### Summary of calculated lattice parameter a and formation energy in crystals of space group P3m1 that contain nitrogen

We calculated the lattice parameter a and formation energy of 13 crystals of space group P3m1 that contain nitrogen with LDA, using GPAW, and collect the results here.

| crystal | a (Å) | formation energy (eV/atom) |
|---|---|---|
| TaNbVN3 | 2.8506 | -1.5250 |
| ZrHfCN | 3.1625 | -1.4435 |
| Hf2NbMoN4 | 2.9468 | -1.3894 |
| ZrNbN2 | 3.2704 | -1.3218 |
| ScGaN2 | 3.3488 | -1.2778 |
| MgSiN2 | 3.0626 | -1.1219 |
| YGaN2 | 3.4970 | -1.0866 |
| AlGa5PN5 | 3.2631 | -0.6699 |
| Al2InP2N | 3.7178 | -0.4989 |
| AlGaPN | 3.4819 | -0.4892 |
| GaInN2 | 3.3361 | -0.3879 |
| GaIn5N6 | 3.4419 | -0.2380 |
| In2PN | 3.7727 | -0.0157 |

On the whole, a larger lattice parameter a goes with a higher formation energy, but not in every case. Compare YGaN2 and GaInN2. The lattice parameter a is larger for YGaN2 (3.4970 Å against 3.3361 Å), but the formation energy of YGaN2 is lower (-1.0866 eV/atom against -0.3879 eV/atom), contrary to the trend.